### Defect formation energy and gap between filled and empty levels for a set of point defects in crystals that contain aluminium

We report calculated defect formation energy and gap between filled and empty levels for 8 point defects in crystals that contain aluminium. Calculations used PBEsol in VASP.

```
crystal      crystal structure                                                                       defect  defect formation energy (eV)  gap between filled and empty levels (eV)
AlGaInSb3                   Cm                   Sb vacancy (next to 1 Al, 1 Ga and 2 In), cell of 35 atoms                           2.5                                      0.00
Al5GaN6                   P3m1                                    N vacancy (site 6 of 6), cell of 47 atoms                           5.8                                      0.00
Al6GaInN8                   Pm                                    N vacancy (site 1 of 8), cell of 31 atoms                           4.5                                      0.00
ScAl2BiO6                   R3                                                 Bi vacancy, cell of 39 atoms                           5.2                                      0.00
Al5GaSb2As4                 Cm                            As-on-Al antisite (site 3 of 5), cell of 24 atoms                           2.0                                      0.03
AlGa3Sb4                    Cm                            Ga-on-Al antisite (site 1 of 2), cell of 32 atoms                           0.0                                      0.17
Al4AsP3                  I-42m  P-on-As antisite, −0.5% biaxial strain in the (001) plane, cell of 40 atoms                          -0.3                                      1.27
Al3GaAs2P2                  Cm                   P-on-As antisite (next to 2 Al and 2 Ga), cell of 32 atoms                          -0.2                                      1.36
```

The defect formation energy of the N vacancy in Al5GaN6, 5.8 eV, is the maximum of the set. The minimum, -0.3 eV, belongs to the P-on-As antisite in Al4AsP3. Crystals with a larger gap between filled and empty levels tend to have a lower defect formation energy.

The P-on-As antisite in Al3GaAs2P2 deviates from this trend: its gap between filled and empty levels (1.36 eV) exceeds that of the P-on-As antisite in Al4AsP3 (1.27 eV), yet its defect formation energy (-0.2 eV) is higher than that of the P-on-As antisite in Al4AsP3 (-0.3 eV). Mean defect formation energy: 0.5 eV for the 3 crystals that contain arsenic, 3.6 eV for the rest.

The defects considered carry no charge, and the elemental phases serve as the source and sink of exchanged atoms.